**Crystals that contain titanium: calculated Debye temperature and shear modulus**

Listed below are 11 crystals that contain titanium together with their Debye temperature and shear modulus. These values were obtained from calculations with MACE-MPA-0 performed in MACE.

```
crystal	structure	elastic Debye temperature (K)	shear modulus (GPa)
Ti3SnC	Pm-3m	456.13	70
TiTaGe	P-62m	402.72	97
TiSiGeSnO8	P1	265.78	13
Ba2SrTi3O9	P3m1	442.10	54
HfTiC	R3m	359.52	63
Ca2TiReO6	Fm-3m	511.91	70
HfTiSe4	Pc	226.92	25
SrCaTi2O6	Fm-3m	706.26	106
Ti3GeO8	P2/m	725.50	104
Ti2CrMo3N6	P-31m	752.71	173
TiAlCN	R3m	793.74	113
```

The Debye temperature ranged from 226.92 K for HfTiSe4 to 793.74 K for TiAlCN. On the whole, the shear modulus increased with the Debye temperature, so that crystals with a higher Debye temperature mostly had a higher shear modulus. A comparison of Ti3SnC and TiTaGe gave a contrary result: Ti3SnC had a higher Debye temperature (456.13 K, against 402.72 K for TiTaGe), but its shear modulus was lower (70 GPa, against 97 GPa).